## On the band gap and electron affinity of films with (100) faces that contain oxygen

Using VASP with SCAN, the band gap and electron affinity were computed for 13 films with (100) faces that contain oxygen. The table below summarises the results. Relaxation of the crystal structures had been carried out beforehand with r2SCAN.

| crystal | crystal structure | film | band gap (eV) | electron affinity (eV) |
|---|---|---|---|---|
| ZrSiGe2O8(100) | Cmmm | 9.3 Å | 1.407 | 5.777 |
| Ba2SnPbO6(100) | I4/m | 11.8 Å | 0.476 | 5.688 |
| ZrHfTi2O8(100) | Imm2 | 10.1 Å | 2.030 | 5.410 |
| MgTaNbO6(100) | P-42_1m | 9.5 Å | 3.216 | 5.091 |
| SiGeO4(100) | Cmmm | 15.2 Å | 3.456 | 4.908 |
| Cd2Sn3O8(100) | C2/m | 10.6 Å | 2.151 | 4.436 |
| LiGaO2(100) | Pna2_1 | 8.1 Å | 2.348 | 3.591 |
| Sr2TiSnO6(100) | I4/m | 11.2 Å | 3.067 | 3.481 |
| CO2(100) | P4_12_12 | 8.1 Å | 5.347 | 3.404 |
| HfO2(100) | Pca2_1 | 10.4 Å | 4.588 | 2.861 |
| Sr2TaGaO6(100) | I4/m | 11.1 Å | 3.691 | 2.425 |
| Li2SO4(100) | P2_1/c | 8.1 Å | 6.643 | 0.876 |
| K2HBrO(100) | P2_1/m | 12.6 Å | 3.962 | 0.728 |

The electron affinity ranged from 0.728 eV for K2HBrO(100) to 5.777 eV for ZrSiGe2O8(100). The band gap and the electron affinity generally moved in opposite directions: a larger band gap mostly went with a smaller electron affinity. This tendency did not hold for MgTaNbO6(100) and Cd2Sn3O8(100). Although MgTaNbO6(100) had the larger band gap (3.216 eV against 2.151 eV), its electron affinity of 5.091 eV was larger than the 4.436 eV of Cd2Sn3O8(100).